### Maximum atomic spin moment and gap between filled and empty levels across germanium-doped crystals

The table lists 10 germanium-doped crystals with their maximum atomic spin moment and gap between filled and empty levels. I calculated all values with r2SCAN in VASP.

| crystal | crystal structure | defect | max. spin moment of an atom (μB) | gap between filled and empty levels (eV) |
|---|---|---|---|---|
| Al3GaIn2N6 | P3m1 | Ge-doped, cell of 36 atoms | 0.303 | 0.000 |
| MgSiP2 | I-42d | Ge-doped, cell of 40 atoms | 0.284 | 0.699 |
| YAlO3 | Pnma | Ge-doped, cell of 40 atoms | 0.376 | 0.666 |
| Ga2TeS2 | I4_1md | Ge-doped, cell of 30 atoms | 0.258 | 0.383 |
| LaGaSe2O | Pca2_1 | Ge-doped, cell of 40 atoms | 0.179 | 0.364 |
| InBiO3 | R3c | Ge-doped, cell of 40 atoms | 0.351 | 1.191 |
| K3Ag3As2 | R-3m | Ge-doped, cell of 32 atoms | 0.223 | 0.000 |
| Na4HgP2 | R-3m | Ge-doped, cell of 28 atoms | 0.247 | 0.000 |
| Ti4Bi2O11 | C2/m | Ge-doped, cell of 51 atoms | 0.347 | 1.407 |
| Bi2O3 | P31c | Ge-doped, cell of 40 atoms | 0.306 | 1.150 |

Ge-doped Al3GaIn2N6 and Ge-doped Bi2O3 have nearly the same maximum atomic spin moment (0.303 μB and 0.306 μB), but clearly different gaps between filled and empty levels: 0.000 eV and 1.150 eV. The maximum atomic spin moment and the gap between filled and empty levels tend to rise together in this table. Compare Ge-doped Al3GaIn2N6 with Ge-doped Ga2TeS2: Ge-doped Al3GaIn2N6 has the larger maximum atomic spin moment (0.303 μB versus 0.258 μB), but a gap between filled and empty levels (0.000 eV) that is smaller than that of Ge-doped Ga2TeS2 (0.383 eV). Likewise, Ge-doped YAlO3 and Ge-doped Ti4Bi2O11 do not follow the pattern. The larger maximum atomic spin moment belongs to Ge-doped YAlO3 (0.376 μB vs. 0.347 μB for Ge-doped Ti4Bi2O11), while the gap between filled and empty levels of Ge-doped YAlO3, 0.666 eV, is smaller than that of Ge-doped Ti4Bi2O11, 1.407 eV.